A table of crystals of three elements with their band gaps

We calculated the band gaps for 11 crystals of three elements with RPBE+U in VASP 6.6.1. The results are given in the table. All crystal structures had been relaxed beforehand with PBE. We obtained the mean atomic mass from the formula of each crystal, not from the calculations.

| crystal | structure | band gap (eV) | mean atomic mass (u) |
|---|---|---|---|
| LuCrO3 | Pnma | 2.536 | 54.99 |
| YCrO3 | Pnma | 2.505 | 37.78 |
| MgZnO2 | P3m1 | 2.147 | 30.42 |
| LaGd3S6 | P3m1 | 1.899 | 80.30 |
| CoRh2O4 | spinel | 0.977 | 46.96 |
| ZnCdO2 | P3m1 | 0.170 | 52.45 |
| Sr2CuO3 | Immm | 0.000 | 47.80 |
| ReMoO6 | Cmmm | 0.000 | 47.27 |
| TiIn3O6 | R3 | 0.000 | 48.83 |
| TiInO3 | R3c | 0.000 | 42.14 |
| KMnS2 | C2/c | 0.000 | 39.54 |

Comparing the columns for mean atomic mass and band gap revealed no clear tendency in either direction.